**Table of maximum zone-centre phonon frequency without LO shift, formation energy, volume per atom and minimum optical phonon frequency for crystals of space group Pm**

The table below gives calculated maximum zone-centre phonon frequency without LO shift, formation energy, volume per atom and minimum optical phonon frequency for 6 crystals of space group Pm, obtained with SevenNet-0+D3(BJ) as implemented in SevenNet.

| crystal | max. phonon at Γ, no LO shift (cm⁻¹) | formation energy (eV/atom) | volume per atom (Å³) | min. optical phonon at Γ (cm⁻¹) |
|---|---|---|---|---|
| LaLuSc2O6 | 648.69 | −3.57 | 12.78 | 38.96 |
| LaLuAl2O6 | 860.30 | −3.21 | 12.06 | −163.04 |
| ZrHfSn2S8 | 323.15 | −1.10 | 21.84 | 46.93 |
| GaIn3Se2S2 | 285.50 | −0.56 | 26.82 | 33.00 |
| GeSn3Se7S | 263.87 | −0.39 | 24.45 | 19.13 |
| Ga2BiSbTe6 | 192.64 | −0.22 | 31.20 | 24.24 |

Across the set, formation energy ranges from −3.57 eV/atom for LaLuSc2O6 to −0.22 eV/atom for Ga2BiSbTe6. Crystals with a higher formation energy generally have a lower maximum zone-centre phonon frequency without LO shift, although the pattern is not without exceptions. The trend does not hold for LaLuAl2O6 and LaLuSc2O6. Although LaLuAl2O6 has the higher formation energy of the two (−3.21 eV/atom versus −3.57 eV/atom), its maximum zone-centre phonon frequency without LO shift of 860.30 cm⁻¹ is higher than that of LaLuSc2O6 (648.69 cm⁻¹). The 3 crystals that contain sulfur have a mean formation energy of −0.68 eV/atom. For the remaining entries the mean is −2.33 eV/atom. Where a phonon frequency in the table is negative, it should be read as an imaginary frequency, and the structure is then not stable as it stands.